## Calculated minimum direct gaps of crystals of four elements

Using GPAW with PBE, we calculated the minimum direct gaps of 11 crystals of four elements. Here are the numbers. We took structures that had already been relaxed with PBEsol. We list the mean atomic mass for reference. It is taken from the formula rather than computed.

| crystal | mean atomic mass (u) | minimum direct gap (eV) |
|---|---|---|
| Sn2PbTe2Se (P3m1) | 129.8 | 0.2 |
| Ba2TaBiO6 (C2/m) | 76.1 | 2.5 |
| Al2GaSb2As (Imm2) | 73.7 | 0.6 |
| Lu2GaInO6 (P-6m2) | 63.0 | 2.3 |
| CaZr2PbO6 (R3m) | 52.6 | 4.0 |
| Al2InAsP2 (Imm2) | 50.9 | 1.2 |
| Sr2BBrN2 (R-3m) | 49.0 | 3.0 |
| KLaZr2O6 (P4/mmm) | 45.6 | 3.3 |
| RbKCu2O4 (Amm2) | 39.5 | 1.3 |
| LaScSi2O7 (C2) | 32.0 | 5.0 |
| Al2GaB3N6 (Cm) | 20.0 | 4.2 |

The mean atomic mass and the minimum direct gap mostly move in opposite directions here. A crystal with a higher mean atomic mass usually has a smaller minimum direct gap. One exception is CaZr2PbO6 compared with RbKCu2O4: CaZr2PbO6 has the higher mean atomic mass of the two (52.6 u against 39.5 u), yet its minimum direct gap is larger (4.0 eV against 1.3 eV). Of all the crystals listed, LaScSi2O7 has the largest minimum direct gap at 5.0 eV, while Sn2PbTe2Se has the smallest at 0.2 eV.